## Crystals that contain vanadium and their volume per atom and maximum atomic spin moment

Calculated values of volume per atom and maximum atomic spin moment are reported here for 15 crystals that contain vanadium. They were obtained with VASP at the LDA level. We note that the mean atomic mass follows from the composition and was not computed.

```
crystal	structure	volume per atom (Å³)	max. spin moment of an atom (μB)	mean atomic mass (u)
VCrO4	Cmmm	9.2	2.1	27.82
V4CdHgO8	F-43m	11.3	1.7	46.05
TiNb2VO8	Cm	12.3	1.6	34.38
NbVO4	Pmn2_1	10.5	1.4	34.64
TiVO3	R3c	9.6	1.0	29.36
TaVSe5	Pmma	23.3	0.8	89.54
TiVO4	P2_1/c	9.8	0.8	27.13
HfVO4	Pmc2_1	16.8	0.8	48.90
HfTaV2S8	P2/m	17.5	0.7	59.82
VNiSi	half-Heusler	13.0	0.6	45.91
VWTe2S2	P3m1	19.9	0.5	92.35
V4BeCdO8	F-43m	9.4	0.5	32.37
BaMgVO4	I4mm	13.4	0.5	39.51
NbVO4	P-6m2	10.9	0.1	34.64
ZrVGe2	P4/mmm	17.4	0.0	71.86
```

The volume per atom ranges from 9.2 Å³ for VCrO4 to 23.3 Å³ for TaVSe5. The volume per atom and the mean atomic mass are positively correlated in this set, in that a larger volume per atom usually goes together with a higher mean atomic mass. The trend does not hold for TiVO4 and V4BeCdO8. The volume per atom is larger for TiVO4 (9.8 Å³) than for V4BeCdO8 (9.4 Å³), but the mean atomic mass of TiVO4, 27.13 u, is lower than the 32.37 u of V4BeCdO8.

The calculations say nothing about whether all of these crystals can be made. Some of them have so far been described only on paper.